The table below gives the density of states near the Fermi level and Fermi velocity of 7 crystals of two elements, calculated with PBEsol+SOC in FLEUR. Each structure had first been relaxed with PBEsol. Mean atomic masses are taken from the formulae and do not come from the calculations.

| crystal | structure | mean atomic mass (u) | DOS within 0.2 eV of the Fermi level (states/eV per atom) | mean Fermi velocity (×10⁵ m/s) |
|---|---|---|---|---|
| AgMo | Cmmm | 101.9 | 0.676 | 5.6 |
| ZnAu3 | Cu3Au type | 164.1 | 0.333 | 9.3 |
| ZnAg | CsCl type | 86.6 | 0.239 | 14.1 |
| Pt2Si | I4/mmm | 139.4 | 0.256 | 9.6 |
| RhRu3 | Cu3Au type | 101.5 | 0.947 | 6.3 |
| Ga2Pt | antifluorite | 111.5 | 0.384 | 10.1 |
| CdCu | CsCl type | 88.0 | 0.256 | 13.9 |

Where the density of states near the Fermi level is higher, the Fermi velocity is generally lower. RhRu3 is an exception: its density of states near the Fermi level is higher than that of AgMo (0.947 states/eV per atom against 0.676 states/eV per atom), yet its Fermi velocity is higher (6.3 ×10⁵ m/s against 5.6 ×10⁵ m/s). At 0.947 states/eV per atom, the density of states near the Fermi level of RhRu3 is the highest in the table. The density of states near the Fermi level of ZnAg, at 0.239 states/eV per atom, is the lowest.